Calculated values of the elastic constant C11, longitudinal speed of sound, transverse speed of sound and mean nearest-neighbour distance are given below for 9 crystals with the fcc structure. They were obtained with SCAN, using VASP 6.6.1.

```
crystal,C11 (GPa),longitudinal speed of sound (km/s),transverse speed of sound (km/s),mean nearest-neighbour distance (Å)
Ir,715,5.7,3.4,2.6781
Ru,519,6.9,4.0,2.6499
Fe,503,8.2,4.7,2.4051
Ni,347,6.6,3.6,2.4449
Pd,228,4.6,1.9,2.7532
Cu,220,5.2,2.6,2.5165
Ag,139,3.8,1.7,2.8829
Zr,114,4.5,2.3,3.2013
Al,109,6.2,2.8,2.8316
```

A tendency is seen for the longitudinal speed of sound to decrease as the mean nearest-neighbour distance increases: crystals with a larger mean nearest-neighbour distance mostly show a lower longitudinal speed of sound. The tendency does not hold for Al and Cu. Here Al has the larger mean nearest-neighbour distance (2.8316 Å, against 2.5165 Å for Cu), but its longitudinal speed of sound, 6.2 km/s, is higher than the 5.2 km/s found for Cu. Of all entries, the mean nearest-neighbour distance of Zr is the largest, with 3.2013 Å. The mean nearest-neighbour distance of Fe is the smallest, with 2.4051 Å.